## Calculated volume per atom and Fermi velocity of crystals with the zinc-blende structure that contain nitrogen

Calculations with r2SCAN in VASP gave the volume per atom and Fermi velocity shown here. The table contains 6 crystals with the zinc-blende structure that contain nitrogen.

```json
[
  {"crystal": "HfN", "volume per atom (Å³)": 14.54, "mean Fermi velocity (×10⁵ m/s)": 7.85},
  {"crystal": "ZrN", "volume per atom (Å³)": 15.27, "mean Fermi velocity (×10⁵ m/s)": 6.94},
  {"crystal": "TiN", "volume per atom (Å³)": 12.04, "mean Fermi velocity (×10⁵ m/s)": 5.48},
  {"crystal": "RuN", "volume per atom (Å³)": 11.70, "mean Fermi velocity (×10⁵ m/s)": 4.95},
  {"crystal": "ZnN", "volume per atom (Å³)": 11.65, "mean Fermi velocity (×10⁵ m/s)": 4.67},
  {"crystal": "FeN", "volume per atom (Å³)": 9.32, "mean Fermi velocity (×10⁵ m/s)": 4.07}
]
```

In most cases, the crystal with the higher Fermi velocity also has the larger volume per atom. Some pairs break this pattern. Against the trend, the volume per atom of HfN is smaller than that of ZrN, at 14.54 Å³ against 15.27 Å³. This holds although the Fermi velocity of HfN is higher, at 7.85 ×10⁵ m/s against 6.94 ×10⁵ m/s. Consider the series TiN 12.04 Å³, ZrN 15.27 Å³, HfN 14.54 Å³. One element moves down its group, but the volume per atom shows no steady trend. The largest value of the volume per atom is 15.27 Å³, for ZrN. The smallest is 9.32 Å³, for FeN.